## Band gap and effective hole mass across crystals that contain bromine

We calculate the band gap and effective hole mass of 7 crystals that contain bromine with LDA in GPAW and collect the values in the table below. All structures were relaxed with PBE before these calculations. Unlike the other columns, the mean atomic mass follows directly from the formula.

| crystal | structure | band gap (eV) | mean atomic mass (u) | hole mass (mₑ) |
|---|---|---|---|---|
| Na6BrCl5 | Cmmm | 4.41 | 32.92 | 1.25 |
| CsGeI2Br | C2 | 1.45 | 107.85 | 0.37 |
| SrMgBr4 | R-3m | 2.27 | 71.92 | 1.17 |
| Cs2Sn2Br3Cl3 | Amm2 | 0.98 | 84.93 | 0.15 |
| CsGeI2Br | Fmmm | 1.40 | 107.85 | 0.37 |
| Cs2Pb2Br3Cl3 | Amm2 | 1.82 | 102.63 | 0.25 |
| Cs2SnPbBr3Cl3 | Pm | 1.28 | 93.78 | 0.19 |

In most pairs of crystals, the one with the larger effective hole mass also has the larger band gap. Compare CsGeI2Br (Fmmm) with Cs2Pb2Br3Cl3: CsGeI2Br (Fmmm) has the larger effective hole mass (0.37 mₑ versus 0.25 mₑ) but the smaller band gap (1.40 eV versus 1.82 eV). The effective hole mass ranges from 0.15 mₑ for Cs2Sn2Br3Cl3 to 1.25 mₑ for Na6BrCl5.

Band gaps calculated with LDA are usually smaller than measured ones.